We run LDA calculations in SIESTA on 16 crystals that contain yttrium and collect their densities of states near the Fermi level in the table below. Before these calculations, we relax the crystal structures with a different method, PBEsol. We don't compute the mean atomic mass. It follows directly from the chemical formula. Whether all of these crystals can be made is something these calculations do not show. A few exist only on paper.

```
crystal       structure  DOS within 0.2 eV of the Fermi level (states/eV per atom)  mean atomic mass (u)
YAuPb      half-Heusler                                                      0.071                164.36
YPt2        cubic Laves                                                      0.530                159.69
YPt2PbP          P4/nmm                                                      0.417                143.45
YAuSn            P6_3mc                                                      0.142                134.86
YPt2SnP          P4/nmm                                                      0.424                125.75
YInPt2P          P4/nmm                                                      0.653                124.97
YAgSn            P6_3mc                                                      0.162                105.16
YIn3Si2          P6/mmm                                                      0.589                 81.59
YAg3Si2          P6/mmm                                                      0.406                 78.11
YRhRu2Si2          Cmmm                                                      0.663                 75.02
YAlNi             P-62m                                                      0.793                 58.19
YMnAl            P4/nmm                                                      0.954                 56.94
Y2NiO4           I4/mmm                                                      0.378                 42.93
YSc2N3            P-3m1                                                      0.031                 36.81
YMg3Si2          P6/mmm                                                      0.458                 36.33
YSc4N5           I4/mmm                                                      0.030                 33.88
```

The density of states near the Fermi level runs from 0.030 states/eV per atom for YSc4N5 up to 0.954 states/eV per atom for YMnAl. If we plot density of states near the Fermi level against mean atomic mass for these crystals, we get no clear pattern. The mean atomic mass doesn't separate YSc2N3 from YMg3Si2 (36.81 u against 36.33 u), but the density of states near the Fermi level does: 0.031 states/eV per atom against 0.458 states/eV per atom.